I calculated density of states near the Fermi level, surface energy, mean nearest-neighbour distance and work function for 6 films with (001) faces that contain iridium with PBEsol, using Quantum ESPRESSO 7.5. The results are collected in the table below.

```
crystal,crystal structure,film,DOS within 0.2 eV of the Fermi level (states/eV per atom),surface energy (J/m²),mean nearest-neighbour distance (Å),work function (eV)
Ir(001),fcc,17.3 Å,1.0,3.39,2.68,5.66
PtIr3(001),Pmmn,10.9 Å,1.2,3.29,2.63,4.97
NbIrSi(001),Pnma,10.9 Å,0.7,3.13,2.47,4.38
IrSi(001),Pnma,12.6 Å,0.4,2.50,2.39,4.88
IrO2(001),I4_1/amd,9.6 Å,0.8,1.48,1.97,5.03
IrS2(001),Pa-3,5.7 Å,0.9,0.90,2.29,5.06
```

- Sorting by mean nearest-neighbour distance shows a tendency: the crystals with a larger mean nearest-neighbour distance mostly have a higher surface energy.
- IrS2(001) and IrO2(001) are an exception. IrS2(001) has the larger mean nearest-neighbour distance (2.29 Å against 1.97 Å). Yet its surface energy is lower, at 0.90 J/m² against 1.48 J/m².
- I find the highest surface energy for Ir(001) (3.39 J/m²) and the lowest for IrS2(001) (0.90 J/m²).